# Calculated values: energy above the bulk and minimum direct gap of sheets that contain phosphorus

The table lists the calculated energy above the bulk and minimum direct gap of 12 sheets that contain phosphorus, obtained with PBE+D3(BJ) in GPAW 26.7.0.

```
crystal	form	energy above the bulk (J/m²)	minimum direct gap (eV)
ZrP2H2O6	2 layers	0.302	4.325
B4PN3	single layer	0.283	3.369
Be2PI	single layer	0.398	2.511
ZrHfP2Cl2	single layer	0.359	2.036
AgSbP2Se6	single layer	0.324	1.418
SnP2S6	single layer	0.291	1.355
ScNbP2Br2	single layer	0.405	1.186
TiPI	single layer	0.554	0.922
GeP	3 layers	0.561	0.799
AsPTeSe2	single layer	0.509	0.468
ZnPTe3	2 layers	0.374	0.371
Zn2GeP2Cl2	2 layers	0.487	0.204
```

ZrP2H2O6 has the largest minimum direct gap in the table (4.325 eV), and Zn2GeP2Cl2 has the smallest minimum direct gap (0.204 eV). In general, the energy above the bulk is lower for crystals whose minimum direct gap is larger. One exception is Be2PI, whose minimum direct gap (2.511 eV) is larger than that of SnP2S6 (1.355 eV) while its energy above the bulk (0.398 J/m²) is higher than that of SnP2S6 (0.291 J/m²).